Below you'll find lattice parameter c, Fermi velocity and lattice parameter b for 9 crystals of space group P2_1/m. These are calculated values (PBE, run in VASP). The values for mean atomic mass follow from the formula alone and weren't calculated.

```
crystal  c (Å)  mean atomic mass (u)  mean Fermi velocity (×10⁵ m/s)  b (Å)
TiNi     4.915                  53.3                           1.970  4.018
TiMo     5.181                  71.9                           3.136  4.529
TaV      5.206                 115.9                           3.136  4.462
NbV      5.230                  71.9                           3.055  4.442
WMo      5.268                 139.9                           7.154  4.484
NbW      5.383                 138.4                           6.100  4.562
TaNb     5.507                 136.9                           4.079  4.677
HfNb     5.820                 135.7                           2.829  4.691
ZrNb     5.852                  92.1                           2.966  4.673
```

At the top end for Fermi velocity is WMo with 7.154 ×10⁵ m/s. At the bottom is TiNi with 1.970 ×10⁵ m/s. As a rule, a higher Fermi velocity goes along with a higher mean atomic mass in this table, though it doesn't hold for every pair. A case that breaks the pattern is TiMo. Its Fermi velocity is higher than that of HfNb (3.136 ×10⁵ m/s vs. 2.829 ×10⁵ m/s), and still its mean atomic mass is lower, 71.9 u against 135.7 u for HfNb.